## Table of mean nearest-neighbour distance and surface energy: films with (0001) faces

The table gives mean nearest-neighbour distance and surface energy for 12 films with (0001) faces, calculated with PET-OMat-S in UPET 0.3.1.

```
crystal,crystal structure,film,mean nearest-neighbour distance (Å),surface energy (J/m²)
In(0001),hcp,15.8 Å,3.34,0.2
In3Cd(0001),P6_3/mmc,5.4 Å,3.31,0.3
Na3Sb(0001),P6_3/mmc,19.1 Å,3.13,0.2
Au(0001),hcp,12.0 Å,2.92,0.6
Pd(0001),hcp,9.1 Å,2.77,1.2
LiAg2(0001),P-3m1,13.6 Å,2.75,0.5
TaGe2(0001),P6_222,11.2 Å,2.66,1.5
Ta2NbCo9(0001),P-3m1,18.9 Å,2.55,2.4
VSi2(0001),P6_222,6.3 Å,2.48,2.0
Zr3CN(0001),R-3,21.1 Å,2.24,2.6
GeO2(0001),P3_221,7.6 Å,1.77,0.8
SiO2(0001),P3_221,5.5 Å,1.58,2.2
```

Crystals with a higher surface energy mostly have a smaller mean nearest-neighbour distance. One exception: Ta2NbCo9(0001) has a higher surface energy than GeO2(0001), 2.4 J/m² against 0.8 J/m², but a larger mean nearest-neighbour distance, 2.55 Å against 1.77 Å. The mean nearest-neighbour distance ranges from 1.58 Å for SiO2(0001) to 3.34 Å for In(0001).